### Table of calculated band gaps: crystals of space group Pmc2_1

This table gives calculated values, not measured ones: the band gaps of 10 crystals of space group Pmc2_1, obtained with GLLB-SC in GPAW. Before these calculations, we relax all crystal structures with PBE. We take the mean atomic mass from the formula, not from the calculations.

| crystal | mean atomic mass (u) | band gap (eV) |
|---|---|---|
| GaAlSb2 | 85.06 | 0.81 |
| GaInN2 | 53.14 | 1.15 |
| Ga2AsP | 61.34 | 1.55 |
| GaInP2 | 61.62 | 1.65 |
| Ga3InN4 | 47.50 | 1.81 |
| GaAlP2 | 39.66 | 2.38 |
| InAlN2 | 42.45 | 2.41 |
| Zn2SeS | 60.45 | 2.72 |
| Ga3AlN4 | 36.52 | 3.63 |
| Mg2SeS | 39.91 | 5.46 |

The largest band gap belongs to Mg2SeS (5.46 eV), the smallest to GaAlSb2 (0.81 eV). In general, the band gap falls as the mean atomic mass rises, although not in every case. GaInP2 departs from this tendency: its mean atomic mass is higher than that of GaInN2 (61.62 u against 53.14 u), yet its band gap is larger (1.65 eV against 1.15 eV). Averaged over the 7 crystals that contain gallium, the band gap is 1.85 eV, compared with 3.53 eV for the rest.